### Films with (111) faces compared by electron affinity and mean nearest-neighbour distance

This table holds calculated values of electron affinity and mean nearest-neighbour distance for 7 films with (111) faces. The calculations used PBE and were run in SIESTA.

| crystal | crystal structure | film | electron affinity (eV) | mean nearest-neighbour distance (Å) |
|---|---|---|---|---|
| Ge3Br(111) | – | 10 Å, H-capped, Br at the surface | 5.120 | 2.41 |
| CdF2(111) | fluorite | 19.0 Å | 5.018 | 2.38 |
| Li8Cu2O5(111) | – | 13 Å, Cu at the surface | 3.659 | 2.00 |
| PbF2(111) | fluorite | 10.4 Å | 2.412 | 2.54 |
| Na2O(111) | antifluorite | 9.6 Å | 1.027 | 2.44 |
| CaF2(111) | fluorite | 6.2 Å | 0.646 | 2.37 |
| Na2Li8O5(111) | – | 13 Å, Na at the surface | 0.360 | 2.01 |

The electron affinity is largest for Ge3Br(111) at 5.120 eV and smallest for Na2Li8O5(111) at 0.360 eV. Knowing the electron affinity of a crystal here says little about its mean nearest-neighbour distance.